Below are the shortest interatomic distance, volume per atom and width of the top valence band of 13 crystals of three elements, all calculated with PBEsol using the unnamed plane-wave code.

| crystal | shortest distance (Å) | volume per atom (Å³) | top valence band width (eV) |
|---|---|---|---|
| CrAgO2 (R-3m) | 1.98 | 11.7 | 3.19 |
| CuCrO2 (R-3m) | 1.83 | 10.7 | 1.92 |
| K2Sn2O3 (R-3m) | 2.04 | 21.1 | 1.81 |
| ZnSnP2 (chalcopyrite) | 2.36 | 22.3 | 1.47 |
| CaTiO3 (cubic perovskite) | 1.92 | 11.3 | 1.08 |
| GaCuSe2 (chalcopyrite) | 2.38 | 21.5 | 1.02 |
| SbSI (Pnma) | 2.50 | 29.0 | 0.94 |
| CdGa2Se4 (I-4) | 2.42 | 25.2 | 0.88 |
| HfTiO4 (P2_12_12) | 1.89 | 11.2 | 0.72 |
| SnTeO3 (R3c) | 1.95 | 15.6 | 0.53 |
| Cd2SnO4 (Pbam) | 2.06 | 12.6 | 0.50 |
| LiNbO3 (R-3) | 1.89 | 11.1 | 0.32 |
| Zn2SnO4 (spinel) | 1.98 | 11.5 | 0.27 |

The largest width of the top valence band in the table belongs to CrAgO2 (3.19 eV), the smallest to Zn2SnO4 (0.27 eV). Across the table, the width of the top valence band and the volume per atom vary without a clear pattern between them.